# Crystals of space group P3m1: Young's modulus and elastic constant C11

For 12 crystals of space group P3m1, the Young's modulus and elastic constant C11 were calculated with Stillinger-Weber using LAMMPS and are given below.

| crystal | Young's modulus (GPa) | C11 (GPa) |
|---|---|---|
| HgCdTe2 | 45.2 | 66.6 |
| Cd2Hg2Te3Se | 47.7 | 70.4 |
| Cd3Hg3Te4Se2 | 50.6 | 73.5 |
| Zn5HgTe5Se | 53.6 | 77.3 |
| Zn2CdHg3Se6 | 60.4 | 96.3 |
| ZnHgSe2 | 60.6 | 100.1 |
| Zn6Te5Se | 61.9 | 91.9 |
| CdHg3Se2S2 | 64.3 | 94.7 |
| Zn4Hg2SeS5 | 68.7 | 118.7 |
| ZnCd3TeSe3 | 73.4 | 92.0 |
| Zn6Hg2SeS7 | 75.2 | 123.0 |
| Zn2CdHgSe2S2 | 84.5 | 114.0 |

As a rule, crystals whose Young's modulus is higher also have a higher elastic constant C11. An exception is formed by ZnCd3TeSe3 and ZnHgSe2: ZnCd3TeSe3 has the higher Young's modulus (73.4 GPa against 60.6 GPa), yet its elastic constant C11 is lower (92.0 GPa against 100.1 GPa).

A similar exception is presented by Zn6Te5Se in comparison with Zn2CdHg3Se6. Although a higher Young's modulus is computed for Zn6Te5Se (61.9 GPa, against 60.4 GPa for Zn2CdHg3Se6), an elastic constant C11 of 91.9 GPa is obtained, which is lower than the value of 96.3 GPa for Zn2CdHg3Se6. Crystals that contain tellurium, 6 in number, average 78.6 GPa in elastic constant C11, while the remaining crystals average 107.8 GPa.